We calculated the shear modulus and volume per atom of 14 crystals of space group Amm2 with MACE-MPA-0, using MACE. The results are shown in the table below. Unlike the other columns, the mean atomic mass needs no calculation of this kind. We can work it out from the formula alone.

```json
[
  {"crystal": "ZnBe3O4", "mean atomic mass (u)": 19.6, "shear modulus (GPa)": 72.37, "volume per atom (Å³)": 8.65},
  {"crystal": "Mg5Al3", "mean atomic mass (u)": 25.3, "shear modulus (GPa)": 17.48, "volume per atom (Å³)": 20.18},
  {"crystal": "Ni3PdSi4", "mean atomic mass (u)": 49.4, "shear modulus (GPa)": 62.25, "volume per atom (Å³)": 12.17},
  {"crystal": "Ba2Zr4SnPbO12", "mean atomic mass (u)": 57.9, "shear modulus (GPa)": 56.59, "volume per atom (Å³)": 15.33},
  {"crystal": "Ti3Cd2Ni3Si", "mean atomic mass (u)": 63.6, "shear modulus (GPa)": 36.98, "volume per atom (Å³)": 14.91},
  {"crystal": "Co3PtSi2Ge2", "mean atomic mass (u)": 71.7, "shear modulus (GPa)": 51.60, "volume per atom (Å³)": 12.85},
  {"crystal": "TaMoSi2Ge2", "mean atomic mass (u)": 79.7, "shear modulus (GPa)": 130.15, "volume per atom (Å³)": 14.81},
  {"crystal": "LiLa5Si4", "mean atomic mass (u)": 81.4, "shear modulus (GPa)": 25.81, "volume per atom (Å³)": 27.87},
  {"crystal": "NiPd5Ge3", "mean atomic mass (u)": 89.9, "shear modulus (GPa)": 39.38, "volume per atom (Å³)": 14.96},
  {"crystal": "Pd5PtSi3", "mean atomic mass (u)": 90.2, "shear modulus (GPa)": 50.73, "volume per atom (Å³)": 14.56},
  {"crystal": "TaW2N3", "mean atomic mass (u)": 98.4, "shear modulus (GPa)": 167.48, "volume per atom (Å³)": 10.18},
  {"crystal": "In4Sb3P", "mean atomic mass (u)": 106.9, "shear modulus (GPa)": 17.86, "volume per atom (Å³)": 33.62},
  {"crystal": "Ge3SnPb3C", "mean atomic mass (u)": 121.3, "shear modulus (GPa)": 17.10, "volume per atom (Å³)": 27.62},
  {"crystal": "ScZrAgHg5", "mean atomic mass (u)": 155.9, "shear modulus (GPa)": 22.07, "volume per atom (Å³)": 21.58}
]
```

As a rule, crystals with a larger volume per atom have a lower shear modulus, though the rule does not hold in every case. One exception is given by LiLa5Si4 and Mg5Al3, with values of volume per atom of 27.87 Å³ and 20.18 Å³ and values of shear modulus of 25.81 GPa and 17.48 GPa. Here the crystal with the larger volume per atom, LiLa5Si4, has the higher shear modulus.

A second exception appears when we compare Ba2Zr4SnPbO12 with Ti3Cd2Ni3Si. The volume per atom of Ba2Zr4SnPbO12 is 15.33 Å³, against 14.91 Å³ for Ti3Cd2Ni3Si, yet its shear modulus of 56.59 GPa is higher than the 36.98 GPa of Ti3Cd2Ni3Si. Among these crystals, the shear modulus is highest for TaW2N3, where it reaches 167.48 GPa. It is lowest for Ge3SnPb3C, at 17.10 GPa.